For 10 point defects in crystals that contain cobalt, the outward shift of the neighbours, density of states near the Fermi level and defect formation energy were calculated with r2SCAN, using the unnamed code, and are collected in the table that follows.

```
crystal    crystal structure                                                      defect  mean outward shift of neighbours (Å)  DOS within 0.4 eV of the Fermi level (states/eV per atom)  defect formation energy (eV)
Al5Co4Pt              P4/mmm                  Co vacancy (site 2 of 2), cell of 39 atoms                                -0.043                                                       0.38                         1.317
Co3NiSi8                Cmmm        Si vacancy (next to 2 Co and 2 Ni), cell of 23 atoms                                 0.004                                                       0.35                         2.544
HfCoNiSi2               C2/m                         Co-on-Hf antisite, cell of 30 atoms                                 0.002                                                       0.49                         3.381
FeCo                  P2_1/m                         Co-on-Fe antisite, cell of 32 atoms                                -0.007                                                       0.58                         0.335
Al2CoNi                 P2_1                         Ni-on-Co antisite, cell of 32 atoms                                 0.006                                                       0.62                        -0.636
Co5NiS8                F-43m  Ni-on-S antisite (next to 3 Co and 1 Ni), cell of 28 atoms                                 0.114                                                       0.73                         3.495
YScCo4B4              P4/mmm                          Y-on-Co antisite, cell of 40 atoms                                 0.360                                                       0.45                         5.481
CoNi3Si8                R-3m                  Si vacancy (site 2 of 4), cell of 35 atoms                                 0.047                                                       0.21                         1.058
Sc4Co7Ge6              Im-3m                                Sc vacancy, cell of 33 atoms                                -0.068                                                       0.65                         4.234
LiSc2Co              Heusler                                Sc vacancy, cell of 31 atoms                                -0.431                                                       0.73                         2.204
```

No clear tendency links the outward shift of the neighbours with the defect formation energy in this set of crystals. For the 3 crystals that contain scandium, the mean defect formation energy amounts to 3.973 eV, compared with 1.642 eV for the remainder of the table. The highest defect formation energy in the table belongs to the Y-on-Co antisite in YScCo4B4 (5.481 eV), the lowest to the Ni-on-Co antisite in Al2CoNi (-0.636 eV). The defect energies are for neutral defects, with atoms exchanged with the pure elements.